# Crystals that contain nickel, calculated elastic constant C44, Poisson's ratio and elastic constant C11

Listed are 20 crystals that contain nickel with their elastic constant C44, Poisson's ratio and elastic constant C11, all computed at the PET-OMat-S level in UPET.

```
crystal      structure  C44 (GPa)  Poisson's ratio  C11 (GPa)
CoNi2Pt2           R3m         78            0.305        372
Fe5Ni2Pd2Pt       P4mm        125            0.233        320
CoNi2Pd          P-6m2         53            0.330        306
CoNi3           I4/mmm        135            0.284        269
MnNi3Pt4          P4mm         96            0.312        256
Ni2Mo3Si10      I4/mmm        114            0.251        253
TaAl3Ni2        P4/mmm        119            0.295        245
Mn2Ni5Pt        P4/mmm        130            0.268        242
Ni2AuPtSi2        P3m1         40            0.360        230
MnFe2Ni8Pd        P4mm        127            0.242        214
AlNiCu3            R3m         51            0.336        214
NiPd          I4_1/amd         81            0.357        208
Al4CoNiRh2      P4/mmm        115            0.350        197
TiNiSi2         P4/mmm         60            0.341        188
Ti2Ni3S2          R-3m         59            0.329        182
InNi3Bi          P-6m2         38            0.349        167
Li2GaNi3          R-3m         43            0.284        162
NiPdTeSe          P3m1         13            0.423        127
CoNiSn2         P4/mmm          6            0.463        124
In2Ni3PBr          R3m         34            0.294        111
```

The elastic constant C44 mostly falls as the Poisson's ratio rises, being lower in crystals whose Poisson's ratio is higher. The tendency fails for NiPd compared with In2Ni3PBr: Poisson's ratio 0.357 against 0.294, yet elastic constant C44 81 GPa against 34 GPa, so its elastic constant C44 is higher despite its higher Poisson's ratio.